A table of mean nearest-neighbour distance and density for crystals that contain rhenium

For this exercise we took 10 crystals that contain rhenium and calculated their mean nearest-neighbour distance and density with PBE+D3(BJ), using VASP 6.6.1. The results are in the table. We did not calculate the mean atomic mass. It came straight from the formula of each crystal.

```
crystal            mean atomic mass (u)  mean nearest-neighbour distance (Å)  density (g/cm³)
VReMo2S8 (Pmm2)                    57.1                                2.367              5.7
ReMoS4 (C2/m)                      68.4                                2.386              6.7
ReMoSeS3 (P3m1)                    76.2                                2.418              7.1
ReMoSe2S2 (Pm)                     84.0                                2.427              7.6
NbRe3Se4S4 (P3m1)                  91.3                                2.460              8.1
Re4Se3S5 (P3m1)                    95.2                                2.443              9.0
ReW3Se8 (Pmm2)                    114.1                                2.526              9.6
ReWTe3S (P3m1)                    130.8                                2.618             10.0
ReTeSe (Pm)                       130.9                                2.577              9.8
Re2WMoTe8 (Pm)                    139.4                                2.698              9.5
```

As a rule, a higher mean atomic mass went along with a larger mean nearest-neighbour distance in this table. The rule was a tendency, and it had exceptions. Not all crystals followed this. Compared with NbRe3Se4S4, Re4Se3S5 had a higher mean atomic mass, 95.2 u against 91.3 u, and still a smaller mean nearest-neighbour distance, 2.443 Å against 2.460 Å.